The following table summarizes the longitudinal speed of sound, Debye temperature and mean nearest-neighbour distance calculated for 12 crystals of three elements, where every calculation used PET-OMat-S in UPET 0.3.1.

```
crystal,structure,longitudinal speed of sound (km/s),elastic Debye temperature (K),mean nearest-neighbour distance (Å)
V7WN8,P-3m1,9.2,889,2.08
TiNbN2,P2/m,8.0,641,2.14
WMo3N4,P-6m2,7.0,546,2.17
CoNiMo2,Pmmm,6.2,456,2.61
Ir3WO8,P2/m,5.9,432,1.99
Co2RhRu,C2/m,5.7,480,2.57
Ta4AsP3,C2,5.6,406,2.54
CoNiCu,C2/m,5.6,435,2.44
TiTa3Si2,Fmm2,5.5,402,2.60
LiAl2Ir,Heusler,5.3,392,2.61
GdMgIr4,F-43m,4.1,225,2.80
Sr2Pd3Pt,R-3m,3.8,236,2.95
```

The highest Debye temperature in the table is found for V7WN8, at 889 K, and the lowest for GdMgIr4, at 225 K. The longitudinal speed of sound and the Debye temperature tend to increase together, so that crystals whose longitudinal speed of sound is higher mostly show a higher Debye temperature. For CoNiMo2 and Co2RhRu the tendency does not hold. With 6.2 km/s, the longitudinal speed of sound of CoNiMo2 is higher than the 5.7 km/s of Co2RhRu, yet its Debye temperature, 456 K, is lower than 480 K. The 3 crystals that contain nitrogen have a mean Debye temperature of 692 K, while the remaining ones average 385 K.